Listed below are the change in volume per atom and distance to the site's neighbours of 8 point defects in crystals that contain magnesium. All values were obtained from CHGNet 0.3.0+D3(BJ) calculations in the chgnet package.

| crystal | crystal structure | defect | change in volume (%) | mean distance to neighbours (Å) |
|---|---|---|---|---|
| MgZn2O3 | R3 | Ga-doped, cell of 24 atoms | -0.1 | 1.89 |
| MgZnGe2O6 | R3 | Ga-doped, cell of 40 atoms | -0.1 | 1.95 |
| CaMgCl4 | C2/m | O-doped, cell of 36 atoms | -1.8 | 2.00 |
| BaSrMgTeO6 | F-43m | 8.33% N | 0.2 | 2.07 |
| Mg6SbPN2 | P4/mmm | 10% O | 0.1 | 2.14 |
| BaMgF4 | Cmc2_1 | 12.5% Cl | 9.8 | 2.37 |
| Mg3Zn2S5 | I4/mmm | 16.7% Ag | 0.9 | 2.63 |
| MgCd2Te2Se | P3m1 | Bi-doped, cell of 24 atoms | 0.4 | 2.85 |

With some exceptions, the crystals with a larger distance to the site's neighbours are also those with a larger change in volume per atom. An exception is Bi-doped MgCd2Te2Se: its distance to the site's neighbours is larger than that of BaMgF4 with 12.5% Cl (2.85 Å against 2.37 Å), yet its change in volume per atom is smaller (0.4 % against 9.8 %). Of the crystals in the table, Bi-doped MgCd2Te2Se has the largest distance to the site's neighbours (2.85 Å) and Ga-doped MgZn2O3 the smallest distance to the site's neighbours (1.89 Å).